Minimum direct gaps for a set of crystals with the cubic perovskite structure

Below are 8 crystals with the cubic perovskite structure with their minimum direct gaps, as calculated using PySCF with revPBE. Before these calculations, all structures were relaxed using PBE. The mean atomic mass is not a calculated result. It follows directly from the formula.

```
crystal  minimum direct gap (eV)  mean atomic mass (u)
LaAlO3                      3.53                 42.78
HfPbO3                      2.42                 86.74
PbZrO3                      2.37                 69.28
CaTiO3                      2.35                 27.19
SrTiO3                      2.19                 36.70
CsPbBr3                     1.93                115.96
BaTiO3                      1.88                 46.64
TiSnO3                      1.18                 42.91
```

Mean atomic mass and minimum direct gap do not appear to be related in any clear way here. Splitting the table, the 4 crystals that contain titanium average 1.90 eV in minimum direct gap, while the remaining ones average 2.56 eV.